Table of band gaps for crystals of space group R-3 that contain oxygen

Calculations with HSE06@PBE in GPAW give the band gaps of the 10 crystals of space group R-3 that contain oxygen shown in the table. The geometries used here come from an earlier relaxation with r2SCAN. The mean atomic mass is not a result of the calculations. It follows directly from the chemical formula. Whether every crystal in the list can be made is not decided by such calculations. Some of them are purely hypothetical.

```
crystal    band gap (eV)  mean atomic mass (u)
MgSiO3               8.1                 20.08
MgSnB2O6             5.8                 26.06
CaSnB2O6             5.8                 27.64
SrSnB2O6             5.7                 32.39
MgAg2C2O6            3.1                 32.73
BaSnB2O6             5.7                 37.37
MgSnO3               4.5                 38.20
KSbO3                4.6                 41.77
LuSbO3               4.3                 68.95
La2HfPbO6            3.6                 75.95
```

A higher mean atomic mass mostly goes with a smaller band gap in this table. The trend does not hold for every pair. KSbO3 has the higher mean atomic mass (41.77 u against 32.73 u), yet its band gap is larger than that of MgAg2C2O6 (4.6 eV against 3.1 eV). Although the mean atomic mass of SrSnB2O6 (32.39 u) nearly equals that of MgAg2C2O6 (32.73 u), the band gap differs clearly, 5.7 eV for SrSnB2O6 and 3.1 eV for MgAg2C2O6. The largest band gap in the table belongs to MgSiO3, with 8.1 eV. The smallest belongs to MgAg2C2O6, with 3.1 eV.